Table: band gaps for crystals of space group Pmmn that contain oxygen

This table holds the band gaps for 6 crystals of space group Pmmn that contain oxygen. None of it is measured: the numbers were computed with PBE, using VASP 6.6.1. The mean atomic mass column is taken from the formula, not from any of the runs.

\begin{tabular}{lrr}
\hline
crystal & band gap (eV) & mean atomic mass (u) \\
\hline
SiO3 & 0.0 & 19.0 \\
InCuO & 0.0 & 64.8 \\
PbO & 1.8 & 111.6 \\
SnBi2O5 & 2.3 & 77.1 \\
ZrPb2O5 & 2.4 & 73.2 \\
Al2O5 & 2.9 & 19.1 \\
\hline
\end{tabular}

Knowing the band gap of a crystal here does not tell you much about its mean atomic mass.

As a rule, PBE gives band gaps that are smaller than those measured.